Below are the effective electron mass and band gap of 6 crystals of space group R-3m that contain nitrogen. All values were calculated at the PBEsol level with Quantum ESPRESSO. The geometries used here come from an earlier relaxation with PBE.

| crystal | electron mass (mₑ) | band gap (eV) |
|---|---|---|
| YAlN2 | 0.315 | 0.626 |
| Si5PbN8 | 0.288 | 0.849 |
| YGaN2 | 0.412 | 1.506 |
| ZrSi5N8 | 0.477 | 1.483 |
| HfSi5N8 | 0.446 | 1.824 |
| CaCN2 | 0.612 | 3.445 |

Crystals with a larger band gap tend to have a larger effective electron mass as well, although the trend is not strict. An exception is Si5PbN8: its band gap (0.849 eV) is larger than that of YAlN2 (0.626 eV), yet its effective electron mass (0.288 mₑ) is smaller than that of YAlN2 (0.315 mₑ). The band gap ranges from 0.626 eV for YAlN2 to 3.445 eV for CaCN2.